How crystals of space group Pmn2_1 compare in shear modulus, volume per atom and density

For 15 crystals of space group Pmn2_1, we calculated the shear modulus, volume per atom and density with PET-OMat-S, using UPET 0.3.1, and gathered the results in the table. The mean atomic mass is simply worked out from the formula, not calculated like the other properties.

| crystal | shear modulus (GPa) | volume per atom (Å³) | mean atomic mass (u) | density (g/cm³) |
|---|---|---|---|---|
| ScNbRu2Si2 | 76 | 15.52 | 66 | 7.07 |
| HfTaSiGe | 57 | 17.66 | 115 | 10.81 |
| NiPt2Ge | 33 | 15.23 | 130 | 14.22 |
| AlInAsP | 35 | 24.86 | 62 | 4.14 |
| TiTaSiGe | 52 | 16.25 | 82 | 8.42 |
| MnFeP2 | 119 | 11.45 | 43 | 6.26 |
| Co2NiCuPt2 | 83 | 12.78 | 105 | 13.65 |
| VW2N3 | 182 | 9.81 | 77 | 12.99 |
| ZrTaSiGe | 35 | 17.80 | 93 | 8.69 |
| TiWN | 127 | 12.18 | 82 | 11.16 |
| GaInAsP | 33 | 25.06 | 73 | 4.81 |
| ScNbSn2 | 33 | 22.22 | 94 | 7.01 |
| Ti2CoNiSi2 | 92 | 13.11 | 45 | 5.69 |
| AlGaInSbAs2 | 29 | 27.69 | 81 | 4.83 |
| NiPdGe | 23 | 13.84 | 79 | 9.51 |

Here volume per atom and shear modulus pull in opposite directions. Where the volume per atom is larger, the shear modulus is usually lower. Not every crystal fits. AlInAsP has a volume per atom of 24.86 Å³ and NiPdGe one of 13.84 Å³, so the volume per atom of AlInAsP is larger. Yet the shear modulus of AlInAsP is higher: 35 GPa against 23 GPa. Moving one element down its group gives TiTaSiGe 52 GPa, ZrTaSiGe 35 GPa, HfTaSiGe 57 GPa. The shear modulus neither rises nor falls all the way. Split the table in two. The 3 crystals that contain indium average 32 GPa in shear modulus, the others 76 GPa.